# Density and mean nearest-neighbour distance of crystals of three elements: calculated values

The table lists the density and mean nearest-neighbour distance of 9 crystals of three elements, as calculated with PET-OMat-S in UPET 0.3.1. Unlike the other columns, the mean atomic mass follows directly from the formula.

\begin{tabular}{lrrr}
\hline
crystal & mean atomic mass (u) & density (g/cm³) & mean nearest-neighbour distance (Å) \\
\hline
Cu3BiTe4 (C2/m) & 114 & 7.5 & 2.72 \\
MgCd2S3 (Cmc2\_1) & 58 & 3.8 & 2.50 \\
Ga2CdS4 (I-4) & 54 & 3.8 & 2.35 \\
V4Fe4N (Imm2) & 49 & 7.2 & 2.04 \\
MoGeC2 (P3m1) & 48 & 6.4 & 2.00 \\
Si2Ge3Pb (Cm) & 80 & 5.3 & 2.46 \\
BaZn2As2 (I4/mmm) & 84 & 5.9 & 2.77 \\
FeCo6Ni (Pm) & 59 & 8.9 & 2.48 \\
MgSnO2 (P3m1) & 44 & 4.5 & 2.09 \\
\hline
\end{tabular}

The largest mean nearest-neighbour distance in the table is found for BaZn2As2 (2.77 Å), the smallest for MoGeC2 (2.00 Å). Crystals with a higher mean atomic mass tend to have a larger mean nearest-neighbour distance as well. Against the trend, a higher mean atomic mass is found for Si2Ge3Pb than for MgCd2S3 (80 u and 58 u), whereas the mean nearest-neighbour distance of Si2Ge3Pb is smaller: 2.46 Å, compared with 2.50 Å.